We calculated effective electron mass and band gap for 9 crystals that contain oxygen with PBE, using FLEUR, and put the results in the table below. The atomic positions and cells were relaxed with PBEsol first.

```
crystal    structure  electron mass (mₑ)  band gap (eV)
Zn4S3O            Cm                0.17           0.81
SrTiO3          P4mm                0.57           1.90
Na7LiO4        P-43m                0.35           2.20
AlInO3           R3c                0.29           2.49
CaZr2SnO6     P4/mmm                0.71           2.70
BaZr2PbO6       Pmm2                0.69           3.45
LuScO3          P3m1                1.01           3.60
La2AlGaO6        R-3                1.62           4.35
LaLuAl2O6       Imm2                0.89           4.46
```

Roughly speaking, crystals with a larger effective electron mass tend to have a larger band gap too. It doesn't hold for SrTiO3 compared with AlInO3. Its effective electron mass is larger (0.57 mₑ against 0.29 mₑ), yet its band gap, at 1.90 eV, is smaller than that of AlInO3, at 2.49 eV. LaLuAl2O6 has the largest band gap here, 4.46 eV. At the other end is Zn4S3O, with 0.81 eV.